Calculations with PET-MAD-S 1.6, run in UPET, supply the Young's modulus, maximum zone-centre phonon frequency without LO shift and mean nearest-neighbour distance of the 15 crystals that contain tin in the table. These calculations leave open whether every crystal listed here can be made. Some exist only on paper.

| crystal | structure | Young's modulus (GPa) | max. phonon at Γ, no LO shift (cm⁻¹) | mean nearest-neighbour distance (Å) |
|---|---|---|---|---|
| CuAuSn8 | C222 | 39.7 | 151.81 | 2.787 |
| Cu2AgSn | Heusler | 69.0 | 154.34 | 2.730 |
| GaAg2Sn | P-6m2 | 21.5 | 167.22 | 2.841 |
| InCu2Au2Sn | I4mm | 63.0 | 174.28 | 2.691 |
| Sn4Pb | I-4m2 | 42.5 | 175.15 | 2.870 |
| CuAgSn | R3m | 67.8 | 187.10 | 2.689 |
| CuAu3Sn4 | C2/m | 65.6 | 203.34 | 2.730 |
| MgCdSn3Se5 | Cm | 27.4 | 210.03 | 2.808 |
| Ti4PdPt3Sn4 | P-43m | 146.8 | 250.45 | 2.668 |
| Si2GeSn2 | R3m | 76.7 | 379.29 | 2.538 |
| GeSnPb2C2 | P3m1 | 41.5 | 539.68 | 2.337 |
| HgSnPN | P3m1 | 68.5 | 591.78 | 2.227 |
| Ti5SnN6 | C2/m | 407.9 | 672.92 | 2.124 |
| Sn2BrNF4 | Pmmm | 74.7 | 808.93 | 2.141 |
| WSnO5 | Pc | 121.2 | 940.87 | 1.869 |

Ti5SnN6 has the highest Young's modulus in the table, 407.9 GPa, and GaAg2Sn the lowest, 21.5 GPa. The table shows a tendency for the mean nearest-neighbour distance to decrease as the Young's modulus increases. One exception involves Cu2AgSn and GeSnPb2C2. Although Cu2AgSn has the higher Young's modulus, with 69.0 GPa against 41.5 GPa, its mean nearest-neighbour distance of 2.730 Å is larger than that of GeSnPb2C2, 2.337 Å. We also find the reverse behaviour for Ti4PdPt3Sn4 and HgSnPN: the Young's modulus of Ti4PdPt3Sn4 (146.8 GPa) is higher than that of HgSnPN (68.5 GPa), but the mean nearest-neighbour distance of Ti4PdPt3Sn4 (2.668 Å) is larger than that of HgSnPN (2.227 Å). Averaged over the 3 crystals that contain nitrogen, the Young's modulus comes to 183.7 GPa, compared with 65.2 GPa for the rest.